### The minimum direct gaps of crystals of four elements

My calculations with LDA in Quantum ESPRESSO 7.5 gave the minimum direct gaps of the 16 crystals of four elements shown in the table. All structures were taken from an earlier relaxation with PBE+D3(BJ). Unlike the other columns, the mean atomic mass comes from the formula and not from the calculations.

```
crystal,structure,mean atomic mass (u),minimum direct gap (eV)
HfSnSe3S,P3m1,94.4,0.82
YBiTeO2,I4mm,91.5,1.41
ZrHfSe3S,P3m1,89.8,0.86
W2Mo2Se5S3,P3m1,87.6,1.12
W3MoSe2S6,Imm2,83.1,1.17
Ga6In2TeSe7,P3m1,83.0,0.22
GaInSeS,Cm,73.9,1.30
KYI2F2,R3m,70.0,0.55
CaZrI2O2,P4mm,69.5,2.17
ZrSn4Se2S8,P3m1,65.4,0.91
LiInPBr,R3m,58.2,1.21
Al4TeSe2S,R3m,53.2,1.12
AlInPCl,R3m,52.1,1.38
Li2CuBr2Cl,P3m1,45.4,2.09
ZrTiN2Cl2,Pmm2,39.7,0.96
Al2B4PN5,Amm2,16.5,0.86
```

I found the largest minimum direct gap for CaZrI2O2, at 2.17 eV, while the smallest belongs to Ga6In2TeSe7, at 0.22 eV. I could not find any clear relation between the mean atomic mass and the minimum direct gap in this table. Although the mean atomic mass of KYI2F2 (70.0 u) hardly differs from that of CaZrI2O2 (69.5 u), the minimum direct gap is 0.55 eV in one case and 2.17 eV in the other.